Minimum direct gaps of crystals of space group R3m

The minimum direct gaps shown below were not measured but calculated, with AM05 in SIESTA 5.4.2, for 17 crystals of space group R3m. The geometry of each crystal was taken from a previous relaxation, which used PBEsol as its method. We should keep in mind that the mean atomic mass is fixed by the formula and is therefore not a calculated result.

| crystal | mean atomic mass (u) | minimum direct gap (eV) |
|---|---|---|
| CdPbSeS | 107.7 | 0.97 |
| ZnCdSe2 | 83.9 | 0.89 |
| Zn5Te2Se2S | 77.2 | 0.62 |
| AlGa2In2As5 | 77.1 | 0.19 |
| SiSn | 73.4 | 0.42 |
| GaCuTeS | 73.2 | 0.53 |
| Al2GaIn2As5 | 72.8 | 0.31 |
| ZrTiPb2O6 | 64.9 | 2.74 |
| AlInAsP | 61.9 | 0.96 |
| AlGa6As4P3 | 59.9 | 1.05 |
| AlInP2 | 50.9 | 1.82 |
| InGaZnO4 | 44.8 | 1.34 |
| YSc4In2N7 | 42.6 | 1.30 |
| YSc3InN5 | 40.9 | 1.21 |
| Si7Ge | 33.7 | 1.28 |
| GeSiC2 | 31.2 | 2.02 |
| SiC | 20.0 | 3.04 |

If we sort the table by minimum direct gap, SiC comes out on top with 3.04 eV, and AlGa2In2As5 sits at the bottom with 0.19 eV. As a rule of thumb for this table, a higher mean atomic mass mostly comes with a smaller minimum direct gap, even if not every pair of crystals follows it. The comparison of CdPbSeS with Al2GaIn2As5 goes against the trend. Although CdPbSeS has the higher mean atomic mass of the two, 107.7 u rather than 72.8 u, its minimum direct gap is larger: 0.97 eV against 0.31 eV.